**Calculated work function, maximum atomic spin moment, mean nearest-neighbour distance and surface energy of films with (0001) faces**

The table lists 10 films with (0001) faces with their work function, maximum atomic spin moment, mean nearest-neighbour distance and surface energy. We calculate all values with PBEsol in the unnamed code.

\begin{tabular}{lrrrrrr}
\hline
crystal & crystal structure & film & work function (eV) & max. spin moment of an atom (μB) & mean nearest-neighbour distance (Å) & surface energy (J/m²) \\
\hline
TiNiO3(0001) & R-3 & 18.1 Å & 6.7 & 1.5 & 1.8878 & 1.51 \\
Ni(0001) & R-3m & 12.0 Å & 5.2 & 0.7 & 2.4327 & 2.26 \\
MnFe2Ni9(0001) & P-3m1 & 6.1 Å & 5.2 & 3.0 & 2.4433 & 2.45 \\
Co(0001) & hcp & 17.9 Å & 5.2 & 1.7 & 2.4129 & 2.54 \\
LiFe6Ge4(0001) & R-3m & 12.7 Å & 4.9 & 1.9 & 2.4295 & 1.74 \\
InNi3(0001) & P6\_3/mmc & 6.2 Å & 4.8 & 0.3 & 2.5119 & 1.77 \\
Fe3Sn(0001) & P6\_3/mmc & 6.4 Å & 4.7 & 2.3 & 2.4867 & 1.68 \\
Mn3Sn(0001) & P6\_3/mmc & 4.2 Å & 4.5 & 2.5 & 2.5200 & 1.85 \\
Fe2O3(0001) & R-3c & 6.6 Å & 4.1 & 3.0 & 1.8318 & 1.45 \\
Sr3MnN3(0001) & P6\_3/m & 13.0 Å & 2.6 & 1.0 & 2.0909 & 0.65 \\
\hline
\end{tabular}

Compare the work function with the maximum atomic spin moment. No clear trend links them in this set. The 4 crystals that contain iron have a mean maximum atomic spin moment of 2.5 μB. The others have a mean of 1.3 μB.